For 9 crystals of two elements, we collect here the Fermi velocity and Poisson's ratio as obtained from r2SCAN calculations carried out in the unnamed code.

| crystal | structure | mean Fermi velocity (×10⁵ m/s) | Poisson's ratio |
|---|---|---|---|
| NbRh3 | Cu3Au type | 5.5 | 0.2583 |
| ThP | CsCl type | 5.2 | 0.3382 |
| TaNi3 | I4/mmm | 4.5 | 0.3145 |
| CuIr | Pmmn | 3.0 | 0.3285 |
| ZnPt3 | Cu3Au type | 4.6 | 0.3556 |
| Rh3Mo | Cu3Au type | 4.0 | 0.2693 |
| MoH2 | fluorite | 5.9 | 0.3063 |
| Ir2Sb | antifluorite | 10.4 | 0.3532 |
| Ni3Pd | Cu3Au type | 2.9 | 0.3104 |

Within this table, the Poisson's ratio and the Fermi velocity show no clear relation to each other. The crystals ZnPt3 and Ir2Sb have nearly the same Poisson's ratio, 0.3556 and 0.3532, yet their Fermi velocities differ clearly, at 4.6 ×10⁵ m/s and 10.4 ×10⁵ m/s.